### Crystals that contain tellurium and their density and Debye temperature

Calculations with PET-MAD-S 1.6 in UPET 0.3.1 provide the density and Debye temperature of 8 crystals that contain tellurium, which are given in the table below. The mean atomic mass follows from the formula and is therefore not a calculated result.

| crystal | density (g/cm³) | elastic Debye temperature (K) | mean atomic mass (u) |
|---|---|---|---|
| Zn6TeSe3S2 (P3m1) | 5.03 | 284.6 | 68.4 |
| Mg3PbTe2Se2 (R3m) | 5.64 | 259.8 | 86.7 |
| Zn5Te2Se3 (Imm2) | 5.46 | 254.7 | 81.9 |
| Cd6Te2Se3S (C2/m) | 6.81 | 224.9 | 99.9 |
| Ge2PbTe3 (P-3m1) | 6.92 | 218.3 | 122.5 |
| Zn2CdTe2Se (P3m1) | 5.59 | 204.7 | 96.2 |
| ZnCdHgTe3 (P3m1) | 6.38 | 166.0 | 126.9 |
| PtTe2 (Pa-3) | 10.03 | 111.9 | 150.1 |

- Zn6TeSe3S2 shows the highest Debye temperature in the table (284.6 K), while the lowest belongs to PtTe2 (111.9 K).
- The Debye temperature and the mean atomic mass tend to move in opposite directions: where the Debye temperature is higher, the mean atomic mass is usually lower.
- Not every pair follows this pattern. For Mg3PbTe2Se2 the Debye temperature is 259.8 K and for Zn5Te2Se3 it is 254.7 K, so Mg3PbTe2Se2 has the higher Debye temperature, yet the mean atomic mass of Mg3PbTe2Se2, 86.7 u, is higher than the 81.9 u of Zn5Te2Se3.
- Of the crystals in the table, 5 contain selenium. Their mean Debye temperature is 245.7 K, and that of the others 165.4 K.